Using FLEUR, I obtained the density of states near the Fermi level and Fermi velocity of 15 crystals of two elements at the PBEsol level. These calculated values are listed in the table. All calculations start from structures that I relaxed previously with r2SCAN. The mean atomic mass is given for reference and comes from the chemical formula, not from any calculation.

```
crystal	DOS within 0.2 eV of the Fermi level (states/eV per atom)	mean Fermi velocity (×10⁵ m/s)	mean atomic mass (u)
ZnAg (Fd-3m)	0.25	14.00	86.6
LiBi (P4/mmm)	0.33	13.22	108.0
SnSb (CsCl type)	0.59	12.78	120.2
InAu3 (Cu3Au type)	0.32	11.42	176.4
AuPt (WC type)	0.52	7.11	196.0
WMo2 (I4/mmm)	0.57	7.03	125.2
NbMo3 (Fm-3m)	0.53	6.78	95.2
TaW (Cmmm)	0.76	6.42	182.4
SrHg (CsCl type)	0.64	6.26	144.1
Al2Co (antifluorite)	0.63	5.66	37.6
SrMg3 (Fm-3m)	0.69	5.21	40.1
SnSb (zinc blende)	1.04	4.52	120.2
VGa (P4/mmm)	0.72	3.96	60.3
Ba2N (R-3m)	0.65	2.76	96.2
Mn3Ga (Cu3Au type)	1.18	2.00	58.6
```

- The calculated Fermi velocity is lowest for Mn3Ga, with 2.00 ×10⁵ m/s, and highest for ZnAg, with 14.00 ×10⁵ m/s.
- Crystals with a higher Fermi velocity tend to have a lower density of states near the Fermi level, although the trend is not strict.
- I find a departure from this tendency in TaW and Ba2N. The Fermi velocity is 6.42 ×10⁵ m/s for TaW and 2.76 ×10⁵ m/s for Ba2N, so it is higher for TaW, yet the density of states near the Fermi level of TaW, 0.76 states/eV per atom, is higher than the 0.65 states/eV per atom of Ba2N.